The table lists the ionisation energy and minimum direct gap of 11 films that contain indium. All values were calculated with HSE06 in the unnamed plane-wave code. The structures used here had first been relaxed with PBEsol.

```
crystal           crystal structure                     film  ionisation energy (eV)  minimum direct gap (eV)
ScInN2(10-10)                  R-3m                    3.8 Å                    4.82                    1.240
In5Sb2As3(110)                    –  11 Å, Sb at the surface                    4.82                    1.047
AlIn2Sb2As(100)                Imm2                    6.6 Å                    5.06                    1.115
Ga3InSb2AsP(010)                 Cm                   10.5 Å                    5.16                    1.437
InAs(110)                         –  11 Å, As at the surface                    5.24                    1.292
ZrInAgTe3(010)               P2_1/m                    8.2 Å                    5.25                    1.230
AlIn4Sb2P3(010)                  Cm                    8.5 Å                    5.41                    1.682
In2CuAgS4(100)                  I-4                    8.4 Å                    5.62                    1.621
Li2ScInO4(100)                I-4m2                   10.6 Å                    6.07                    4.388
ScZnInO4(11-20)                 R3m                    8.5 Å                    6.31                    3.437
MgGaInO4(11-20)                 R3m                    8.4 Å                    6.94                    3.350
```

A larger minimum direct gap tended to go with a higher ionisation energy in this table. Not every pair followed it. Ga3InSb2AsP(010) had a larger minimum direct gap than ZrInAgTe3(010) (1.437 eV against 1.230 eV), but an ionisation energy of 5.16 eV, which was lower than the 5.25 eV of ZrInAgTe3(010). Of all entries, Li2ScInO4(100) had the largest minimum direct gap, at 4.388 eV, and In5Sb2As3(110) the smallest, at 1.047 eV. Of the crystals in the table, 3 contain oxygen. Their mean minimum direct gap was 3.725 eV, against 1.333 eV for the others.